For 8 crystals that contain selenium, the Poisson's ratio, elastic constant C33, Debye temperature and density were calculated with SevenNet-0 using SevenNet, and the results are collected in the following table.

```
crystal,structure,Poisson's ratio,C33 (GPa),elastic Debye temperature (K),density (g/cm³)
SnPb3Te3Se,P4/mmm,0.276,102,172,7.4
Cd2TeSe,R3m,0.379,59,139,5.4
Zn4TeSe3,P3m1,0.342,92,215,5.2
Cd5TeSe2S2,I-4m2,0.368,56,170,5.1
ScInSe2,R3m,0.323,72,193,5.0
ZnAlGaSe4,I-4,0.269,56,240,4.5
MgAlGaSe4,I-4,0.276,51,238,4.0
MgCdSeS,P3m1,0.362,80,210,3.9
```

In general, the Debye temperature is lower where the Poisson's ratio is higher, with some exceptions. The comparison of Zn4TeSe3 with SnPb3Te3Se runs against this pattern. Although Zn4TeSe3 has a higher Poisson's ratio (0.342 versus 0.276), its Debye temperature of 215 K is higher than that of SnPb3Te3Se (172 K).

The highest Poisson's ratio in the table belongs to Cd2TeSe (0.379), while ZnAlGaSe4 has the lowest (0.269). Grouping the table shows a difference in Poisson's ratio: a mean of 0.370 for the 3 crystals that contain cadmium, and 0.297 for the rest. Not all of these crystals are necessarily obtainable in practice, since calculations like these cannot show that, and some exist only on paper.